This report covers 10 point defects in crystals that contain scandium. For each of them I calculated the defect formation energy, outward shift of the neighbours and maximum shift of a host atom with PET-MAD-S 1.6 in UPET 0.3.1, and the table gives the values.

```
crystal	crystal structure	defect	defect formation energy (eV)	mean outward shift of neighbours (Å)	max. shift of a host atom (Å)
YSc2AlN4	P2/m	Al vacancy, cell of 31 atoms	6.29	0.23	0.251
ScAl2InN4	R3m	In-on-Sc antisite, cell of 32 atoms	4.92	0.04	0.042
Y2Sc2InN5	Cm	In-on-Sc antisite (site 1 of 2), cell of 30 atoms	4.29	0.06	0.075
ScAlGa3InN6	R3	N vacancy (next to 3 Ga and 1 In), cell of 23 atoms	2.17	-0.02	0.269
ScPd7As2	I4/mmm	As vacancy, cell of 29 atoms	1.91	-0.08	0.117
LiScSn	half-Heusler	Sn-on-Sc antisite, cell of 24 atoms	1.65	-0.12	0.117
YSc5N6	P2/m	Y-on-Sc antisite (site 2 of 3), cell of 24 atoms	1.07	0.06	0.064
ScAl2	cubic Laves	Al vacancy, cell of 23 atoms	1.00	-0.07	0.081
ScTaInC	P6_3mc	Sc-on-Ta antisite, +0.8% biaxial strain in the (0001) plane, cell of 32 atoms	-0.34	0.05	0.071
Sc2AlGa2N5	R-3m	Sc-on-Al antisite, cell of 40 atoms	-1.10	0.08	0.079
```

The Al vacancy in YSc2AlN4 comes out with the highest defect formation energy in the table, 6.29 eV, while the lowest defect formation energy, −1.10 eV, belongs to the Sc-on-Al antisite in Sc2AlGa2N5. I see no clear relation between defect formation energy and maximum shift of a host atom in this table. I split the table: the mean defect formation energy is 3.88 eV for the 3 crystals that contain yttrium and 1.46 eV for the remaining ones.

All defects I consider are neutral. Their energies refer to atoms exchanged with the pure elements.